For 6 crystals of space group R-3m that contain nitrogen, we calculated the volume per atom and lattice parameter c. The calculations used OFR2 and were carried out in VASP 6.6.1. The mean atomic mass needs no simulation. Each formula determines it.

```
crystal  mean atomic mass (u)  volume per atom (Å³)  c (Å)
InCd2N                     88                18.502  21.75
Mg2InN                     44                16.605  22.37
CdCN2                      38                13.166  14.54
SrCN2                      32                16.941  15.07
ZnCN2                      26                10.537  14.01
MgCN2                      16                10.744  14.13
```

There is a clear tendency here. The volume per atom is usually larger when the lattice parameter c is larger. Mg2InN and InCd2N break the pattern. The lattice parameter c of Mg2InN, 22.37 Å, is larger than the 21.75 Å of InCd2N. Even so, its volume per atom is smaller: 16.605 Å³ against 18.502 Å³. Mg2InN has the largest lattice parameter c in the table. The smallest belongs to ZnCN2.